The following 16 nitrogen interstitials in crystals that contain nitrogen are listed with their density of states near the Fermi level and maximum shift of a host atom, as calculated with PBEsol in the program Quantum ESPRESSO 7.5.

| crystal | crystal structure | defect | DOS within 0.4 eV of the Fermi level (states/eV per atom) | max. shift of a host atom (Å) |
|---|---|---|---|---|
| Ti2N | P4_2/mnm | N interstitial, cell of 25 atoms | 0.46 | 0.075 |
| Zr3N2 | R-3c | N interstitial, cell of 31 atoms | 0.41 | 0.113 |
| Zr2Hf2C3N | R-3m | N interstitial, cell of 33 atoms | 0.17 | 0.169 |
| Zr3CN2 | P-3m1 | N interstitial, cell of 37 atoms | 0.27 | 0.172 |
| HfTi2CN2 | P-3m1 | N interstitial, cell of 25 atoms | 0.26 | 0.205 |
| HfN | rock salt | N interstitial, cell of 33 atoms | 0.28 | 0.316 |
| WMo3N4 | P-6m2 | N interstitial, cell of 33 atoms | 0.36 | 0.496 |
| In2PN | P3m1 | N interstitial, cell of 37 atoms | 0.23 | 0.543 |
| VMoN2 | P-3m1 | N interstitial, cell of 37 atoms | 0.42 | 0.571 |
| YSc2N3 | P-3m1 | N interstitial, cell of 25 atoms | 0.14 | 0.584 |
| ScN | rock salt | N interstitial, cell of 33 atoms | 0.16 | 0.598 |
| NbN | NiAs type | N interstitial, cell of 37 atoms | 0.21 | 0.641 |
| ZrTiN2 | R-3m | N interstitial, cell of 29 atoms | 0.35 | 0.651 |
| ZrN | NiAs type | N interstitial, cell of 37 atoms | 0.25 | 0.653 |
| HfVN2 | P-6m2 | N interstitial, +2.4% biaxial strain in the (0001) plane, cell of 37 atoms | 0.51 | 0.661 |
| HfTiN2 | P4/mmm | N interstitial, cell of 33 atoms | 0.35 | 0.672 |

No consistent pattern links the maximum shift of a host atom to the density of states near the Fermi level in these data. With 0.653 Å and 0.661 Å, the N interstitial in ZrN and the N interstitial in HfVN2 are nearly matched in maximum shift of a host atom. In density of states near the Fermi level, however, they differ clearly: 0.25 states/eV per atom for the N interstitial in ZrN and 0.51 states/eV per atom for the N interstitial in HfVN2. The density of states near the Fermi level ranges from 0.14 states/eV per atom for the N interstitial in YSc2N3 to 0.51 states/eV per atom for the N interstitial in HfVN2.